Calculated band gaps: crystals of space group P4/mmm

Here 9 crystals of space group P4/mmm are listed with band gaps. These values were calculated in the unnamed code with HSE06. Mean atomic masses come from the chemical formula alone.

```
crystal,mean atomic mass (u),band gap (eV)
Li2BrF,28.20,6.8
Sr2SO,55.82,3.4
K2PdCl4,46.63,3.2
Sr2SeO,67.55,3.1
Ba2SeO,92.41,2.5
Cd2SO,68.22,1.1
KYSe2,71.49,0.8
Sn2TeS,99.27,0.4
CuAu,130.26,0.0
```

Of the crystals in the table, Li2BrF has the largest band gap, at 6.8 eV. The smallest band gap belongs to CuAu, at 0.0 eV. Where the mean atomic mass is higher, the band gap is usually smaller. The tendency fails for Sr2SO and K2PdCl4. The mean atomic mass is 55.82 u for Sr2SO and 46.63 u for K2PdCl4. The band gap is 3.4 eV for Sr2SO and 3.2 eV for K2PdCl4, so that of Sr2SO is larger.